## Computed density of states near the Fermi level, maximum atomic spin moment and distance to the site's neighbours of point defects in crystals that contain cobalt

Here are 8 point defects in crystals that contain cobalt with their density of states near the Fermi level, maximum atomic spin moment and distance to the site's neighbours. None of these numbers were measured. They come from PBEsol calculations run in the unnamed plane-wave code.

\begin{tabular}{lrrrrr}
\hline
crystal & crystal structure & defect & DOS within 0.4 eV of the Fermi level (states/eV per atom) & max. spin moment of an atom (μB) & mean distance to neighbours (Å) \\
\hline
MnCo2Ge & Heusler & Ni-doped, cell of 32 atoms & 0.445 & 3.1 & 2.47 \\
Fe2Co3Ni3 & P-4m2 & Au-doped, cell of 32 atoms & 0.863 & 2.7 & 2.55 \\
MnFeCo2Ni4 & Pmm2 & 25\% Cu & 0.957 & 3.0 & 2.49 \\
CoNiPt2 & Cmmm & 25\% Fe & 1.220 & 3.0 & 2.64 \\
FeCoPt2 & Cmmm & 12.5\% Ni & 1.005 & 3.0 & 2.65 \\
Co4Cu3 & P3m1 & 4.17\% Ni & 0.793 & 1.6 & 2.47 \\
Fe2CoNi5 & Pmmm & Al-doped, cell of 32 atoms & 0.795 & 2.7 & 2.49 \\
MnGaCo2 & Heusler & Fe-doped, cell of 32 atoms & 0.581 & 2.6 & 2.43 \\
\hline
\end{tabular}

The density of states near the Fermi level ranges from 0.445 states/eV per atom for Ni-doped MnCo2Ge up to 1.220 states/eV per atom for CoNiPt2 with 25% Fe. Crystals with a larger distance to the site's neighbours mostly have a higher density of states near the Fermi level as well. The rule is not strict, though. Ni-doped MnCo2Ge and Fe-doped MnGaCo2 go against the trend. The distance to the site's neighbours is 2.47 Å for Ni-doped MnCo2Ge and 2.43 Å for Fe-doped MnGaCo2. But the density of states near the Fermi level is 0.445 states/eV per atom for Ni-doped MnCo2Ge and 0.581 states/eV per atom for Fe-doped MnGaCo2, so it is lower for Ni-doped MnCo2Ge. On average, the density of states near the Fermi level is 0.661 states/eV per atom for the 3 crystals that contain manganese, and 0.935 states/eV per atom for the others.